For 20 crystals of two elements, the band gaps were calculated with PBEsol+D3 using PySCF 2.15.1. The results are collected in the following table. Structural relaxation was carried out separately, with PBEsol, before the present calculations. The mean atomic mass is derived from the formula alone and does not come from the calculations.

```
crystal     structure  band gap (eV)  mean atomic mass (u)
MgF2           rutile          6.702                 20.77
SiO2           P3_121          6.226                 20.03
SiO2           rutile          5.181                 20.03
Li2O     antifluorite          5.110                  9.96
Li2S     antifluorite          3.574                 15.31
GeO2           P3_221          3.307                 34.88
MgH2           rutile          2.853                  8.77
B6P              R-3m          2.383                 13.69
B6Sb             R-3m          2.071                 26.66
AlP          wurtzite          1.853                 28.98
SnC            P6_3mc          1.602                 65.36
SiC       zinc blende          1.271                 20.05
ZnSe      zinc blende          1.203                 72.18
SnC       zinc blende          1.123                 65.36
AlSb      zinc blende          1.077                 74.37
SnO2           rutile          0.713                 50.24
CsAu        CsCl type          0.638                164.94
Li3Sb           Fm-3m          0.627                 35.65
CuCl         wurtzite          0.284                 49.50
CuCl      zinc blende          0.244                 49.50
```

The mean atomic mass and the band gap tend to move in opposite directions: where the mean atomic mass is higher, the band gap is mostly smaller. MgF2 and MgH2 run against this tendency. MgF2 has the higher mean atomic mass of the two (20.77 u against 8.77 u), yet its band gap is larger (6.702 eV against 2.853 eV). The 5 crystals that contain oxygen have a mean band gap of 4.107 eV, the remaining ones a mean of 1.834 eV. Although the mean atomic mass is almost identical for SiO2 (rutile) and SiC, at 20.03 u and 20.05 u, their band gap differs markedly: 5.181 eV against 1.271 eV. The band gap ranges from 0.244 eV for CuCl (zinc blende) to 6.702 eV for MgF2. Measured band gaps are generally larger than those obtained with PBEsol+D3.